## Screening results: band gaps for crystals of space group Pmm2 that contain selenium

For this screening we calculated the band gaps of 6 crystals of space group Pmm2 that contain selenium using HSE06@PBE as implemented in GPAW, and the results are collected in the table. Before these calculations, all structures had been relaxed with rev-vdW-DF2. Mean atomic masses are included for reference. They come from the formulas, not from the calculations.

<table>
<tr><th>crystal</th><th>band gap (eV)</th><th>mean atomic mass (u)</th></tr>
<tr><td>W3MoSe8</td><td>1.35</td><td>106.60</td></tr>
<tr><td>Mo2Te3Se</td><td>1.05</td><td>108.95</td></tr>
<tr><td>W3MoSe4S4</td><td>1.23</td><td>90.97</td></tr>
<tr><td>W3MoTe6Se2</td><td>1.11</td><td>130.92</td></tr>
<tr><td>Pb4Se3S</td><td>0.62</td><td>137.22</td></tr>
<tr><td>WMo3Te6Se2</td><td>1.07</td><td>116.27</td></tr>
</table>

Crystals with a higher mean atomic mass mostly have a smaller band gap, though the trend is not strict. An exception to this trend shows up with W3MoTe6Se2 and Mo2Te3Se. Although W3MoTe6Se2 has the higher mean atomic mass of the two (130.92 u against 108.95 u), its band gap is larger, at 1.11 eV against 1.05 eV.

Keep in mind that these calculations say nothing about whether every crystal here can be made. Some are known only on paper.